### Lattice parameter c and mean nearest-neighbour distance across crystals with the hcp structure

The table lists lattice parameter c and mean nearest-neighbour distance for 12 crystals with the hcp structure. All values were calculated with PET-MAD-S 1.6 in UPET.

| crystal | c (Å) | mean nearest-neighbour distance (Å) |
|---|---|---|
| Zn | 5.333 | 2.557 |
| V | 4.734 | 2.584 |
| Os | 4.328 | 2.680 |
| Mo | 4.961 | 2.732 |
| Re | 4.466 | 2.743 |
| Cd | 5.931 | 2.945 |
| Sc | 5.315 | 3.274 |
| Sn | 5.589 | 3.345 |
| Tl | 5.698 | 3.490 |
| Bi | 5.878 | 3.503 |
| Pb | 5.882 | 3.506 |
| La | 5.695 | 3.616 |

Where the mean nearest-neighbour distance is larger, the lattice parameter c is mostly larger too. Re and Zn go against this. Re has the larger mean nearest-neighbour distance (2.743 Å against 2.557 Å) but the smaller lattice parameter c (4.466 Å against 5.333 Å). The largest lattice parameter c belongs to Cd (5.931 Å), and the smallest lattice parameter c to Os (4.328 Å).